# Table of maximum zone-centre phonon frequency without LO shift, minimum optical phonon frequency, mean nearest-neighbour distance and band gap for crystals that contain zinc

For 8 crystals that contain zinc, the maximum zone-centre phonon frequency without LO shift, minimum optical phonon frequency, mean nearest-neighbour distance and band gap were calculated with LDA, using VASP, and are collected in the following table.

```
crystal    structure  max. phonon at Γ, no LO shift (cm⁻¹)  min. optical phonon at Γ (cm⁻¹)  mean nearest-neighbour distance (Å)  band gap (eV)
Mg3ZnO4         P3m1                                 659.5                            93.46                                1.953            2.2
MgZnSn2O6         R3                                 628.9                           135.52                                2.020            2.1
ZnCd3S4        P-43m                                 308.8                            55.95                                2.383            1.2
ZnSnO3          C2/m                                 682.9                            73.10                                1.939            0.9
NaMg2Zn2      I4/mmm                                 236.2                            93.32                                2.782            0.0
ZnHg2Te3        Imm2                                 183.7                            26.49                                2.667            0.0
Zn4SO7         F-43m                                 717.4                           -46.43                                1.757            0.0
ZnAl          P4/mmm                                 197.0                           165.88                                2.593            0.0
```

Of all crystals listed, NaMg2Zn2 has the largest mean nearest-neighbour distance, at 2.782 Å, and Zn4SO7 the smallest, at 1.757 Å. The mean nearest-neighbour distance and the maximum zone-centre phonon frequency without LO shift broadly run in opposite directions: the crystals with a larger mean nearest-neighbour distance mostly have a lower maximum zone-centre phonon frequency without LO shift. Against this tendency, NaMg2Zn2 has a larger mean nearest-neighbour distance than ZnHg2Te3 (2.782 Å against 2.667 Å) and still a higher maximum zone-centre phonon frequency without LO shift (236.2 cm⁻¹ against 183.7 cm⁻¹). A remark on the phonon table: imaginary frequencies are shown as negative numbers. Such a frequency is taken to mean that the structure is not stable as it stands.